We calculated the mean nearest-neighbour distance and formation energy of 13 crystals that contain silicon with SevenNet-l3i5 in SevenNet 0.13.0. The results are collected in the table below. The mean atomic mass follows from the chemical formula alone, so it is not a calculated result.

| crystal | structure | mean atomic mass (u) | mean nearest-neighbour distance (Å) | formation energy (eV/atom) |
|---|---|---|---|---|
| SiC | rock salt | 20.05 | 2.03 | 0.478 |
| Si5GeSnC5 | Pm | 32.65 | 1.97 | 0.194 |
| SiSn | Pmm2 | 73.40 | 2.54 | 0.151 |
| PtSi | zinc blende | 111.58 | 2.35 | −0.430 |
| CoNiSi4 | R-3m | 38.33 | 2.31 | −0.454 |
| Ti4W3MoSi8 | Pm | 66.48 | 2.49 | −0.462 |
| Pt2Si | P6_3/mmc | 139.41 | 2.55 | −0.481 |
| Co2Pt2Si3Ge | Pm | 83.11 | 2.33 | −0.546 |
| FeCo3Si4 | R3 | 43.12 | 2.31 | −0.605 |
| ZrNi2Si2 | I4/mmm | 52.96 | 2.40 | −0.830 |
| SiGeSn2O8 | Immm | 38.84 | 1.88 | −1.782 |
| SiGeO4 | P321 | 27.45 | 1.67 | −2.187 |
| ZrSi2SnO8 | Cm | 32.84 | 1.71 | −2.487 |

The table shows a tendency for the mean nearest-neighbour distance to increase with the mean atomic mass. Some crystals do not fit this tendency. Compare ZrSi2SnO8 and SiC. ZrSi2SnO8 has the higher mean atomic mass, 32.84 u against 20.05 u. Its mean nearest-neighbour distance, however, is smaller: 1.71 Å against 2.03 Å. Pt2Si has the largest mean nearest-neighbour distance, 2.55 Å. SiGeO4 has the smallest, 1.67 Å.